# Bulk modulus, mean nearest-neighbour distance and maximum atomic spin moment of crystals of three elements

This entry collects bulk modulus, mean nearest-neighbour distance and maximum atomic spin moment of 7 crystals of three elements. We calculated everything with PBE, using VASP 6.6.1.

```
crystal                    bulk modulus (GPa)  mean nearest-neighbour distance (Å)  max. spin moment of an atom (μB)
AlCo2Cu (P4/mmm)                          173                                2.463                             0.663
Al3FeCo4 (Im-3m)                          186                                2.466                             2.675
FeCo2Si (Heusler)                         203                                2.433                             2.766
AlFe2Co3 (P4/mmm)                         180                                2.453                             2.783
MnCdO2 (C2/m)                             136                                2.244                             4.360
RbMnF3 (cubic perovskite)                  62                                2.328                             4.583
DyPtBi (half-Heusler)                      75                                2.935                             4.666
```

The bulk modulus runs from 62 GPa for RbMnF3 up to 203 GPa for FeCo2Si. There is a general tendency for a larger maximum atomic spin moment to come with a lower bulk modulus.

Not every pair follows it. For FeCo2Si the maximum atomic spin moment is 2.766 μB and for AlCo2Cu it is 0.663 μB, but the bulk modulus of FeCo2Si (203 GPa) is higher than that of AlCo2Cu (173 GPa). Splitting the table: the 4 crystals that contain cobalt average 186 GPa in bulk modulus, the rest 91 GPa.